We calculated the distance to the site's neighbours and change in volume per atom for 19 point defects in crystals that contain silver with PET-OMat-S in UPET, and the results are listed below.

| crystal | crystal structure | defect | mean distance to neighbours (Å) | change in volume (%) |
|---|---|---|---|---|
| Ga2Ag2TeS3 | C2 | Sn-doped, cell of 32 atoms | 2.6316 | 2.10 |
| Mg2InAgS4 | I-42m | Sb-doped, cell of 40 atoms | 2.6844 | 1.77 |
| NaTa2AgS6 | C2/m | Hf-doped, cell of 30 atoms | 2.6332 | 1.03 |
| HfAg4S4 | I-42m | Se-doped, cell of 36 atoms | 2.6670 | 0.82 |
| Ag2O | CdI2 type | Cd-doped, cell of 27 atoms | 2.2621 | 0.78 |
| AlAgTe2 | Pm | Cd-doped, cell of 32 atoms | 2.9661 | 0.76 |
| CaAgPO4 | Cmcm | Mg-doped, cell of 28 atoms | 2.0429 | 0.62 |
| Ag2O3 | Fdd2 | 8.33% In | 2.1799 | 0.40 |
| ScAgGe | P-62m | Ga-doped, cell of 27 atoms | 2.8071 | 0.10 |
| InAg | WC type | Au-doped, cell of 36 atoms | 3.1537 | -0.01 |
| Nb2Ag2N3F3 | C2 | 12.5% Co | 2.2012 | -0.09 |
| AlAg | Pm | 6.25% Zn, +1.5% biaxial strain in the (001) plane | 2.8760 | -0.12 |
| LiAg | R-3m | Zn-doped, cell of 32 atoms | 2.8426 | -0.13 |
| Ag5Pb2O6 | P-31m | Sb-doped, cell of 26 atoms | 2.0433 | -0.29 |
| Ag3Pt | Cu3Au type | Co-doped, cell of 32 atoms | 2.8620 | -0.38 |
| ZrCrAgSe4 | P2/m | Co-doped, cell of 28 atoms | 2.4930 | -0.59 |
| LiTa2AgO6 | R3 | Ti-doped, cell of 40 atoms | 2.0171 | -0.83 |
| InAgPCl | Cm | 11.1% Mg, +4.5% biaxial strain in the (10-10) plane | 2.5243 | -0.92 |
| Ag | P6_3/mmc | 6.25% Pt | 2.9107 | -1.12 |

The distance to the site's neighbours runs from 2.0171 Å for Ti-doped LiTa2AgO6 up to 3.1537 Å for Au-doped InAg. If you compare the distance to the site's neighbours with the change in volume per atom, no clear pattern shows up in this table. For Mg-doped CaAgPO4, the distance to the site's neighbours is 2.0429 Å and the change in volume per atom is 0.62 %. For Ti-doped LiTa2AgO6, the distance to the site's neighbours is close at 2.0171 Å, but the change in volume per atom is clearly different at -0.83 %.